For 15 crystals of space group R3, Debye temperatures were calculated with SevenNet-0, using SevenNet 0.13.0. The results are collected below. Mean atomic masses are taken from the formulas, not from the calculations.

| crystal | mean atomic mass (u) | elastic Debye temperature (K) |
|---|---|---|
| Mg2TiGeO6 | 26.51 | 642.2 |
| ScAlGa2O6 | 30.74 | 621.1 |
| Mg2ZrGeO6 | 30.85 | 578.2 |
| ZrTiMn2O6 | 34.50 | 438.3 |
| AlInO3 | 37.96 | 539.9 |
| Mg2HfGeO6 | 39.57 | 519.8 |
| Sc2FeBiO6 | 45.07 | 436.0 |
| Li2HfWO6 | 47.22 | 479.8 |
| MgHfCdGeO6 | 48.38 | 494.9 |
| ScTiBi2O6 | 60.68 | 309.6 |
| Mg2SiGeSe6 | 62.32 | 205.0 |
| CoSnBi2O6 | 69.16 | 259.1 |
| Sc2GaInSe6 | 74.83 | 199.2 |
| Ga5InAs6 | 76.08 | 249.5 |
| TaWMoP3 | 92.28 | 342.4 |

- No crystal in the table exceeds the Debye temperature of Mg2TiGeO6, 642.2 K, and none falls below that of Sc2GaInSe6, 199.2 K.
- In general, the mean atomic mass decreases as the Debye temperature increases, though not in every case.
- Compare TaWMoP3 and Mg2SiGeSe6. With 342.4 K, the Debye temperature of TaWMoP3 is higher than the 205.0 K of Mg2SiGeSe6, yet its mean atomic mass, 92.28 u, is higher than 62.32 u.
- The series Mg2TiGeO6 642.2 K, Mg2ZrGeO6 578.2 K, Mg2HfGeO6 519.8 K replaces one element by the one below it in its group, and the Debye temperature decreases every time.
- A mean Debye temperature of 483.5 K holds for the 11 crystals that contain oxygen. The rest average 249.0 K.